A table of mean nearest-neighbour distance and transverse speed of sound for crystals that contain oxygen

Using VASP 6.6.1 with RPBE, the mean nearest-neighbour distance and transverse speed of sound were calculated for 7 crystals that contain oxygen, and the table below gives the values.

```
crystal	structure	mean nearest-neighbour distance (Å)	transverse speed of sound (km/s)
TiO2	rutile	1.97	5.116
TiSnO4	Cmmm	2.02	4.169
SnO2	rutile	2.10	3.541
Ba2TaAlO6	Fm-3m	2.19	3.424
Na2LaLuO4	I-4m2	2.33	2.830
Sc2TeO2	I4/mmm	2.37	2.773
NaLaO2	I4_1/amd	2.47	2.681
```

At one end of the range lies TiO2, with a transverse speed of sound of 5.116 km/s. At the other lies NaLaO2, with 2.681 km/s. Without exception, ranking these crystals by transverse speed of sound gives the opposite sequence to ranking them by mean nearest-neighbour distance.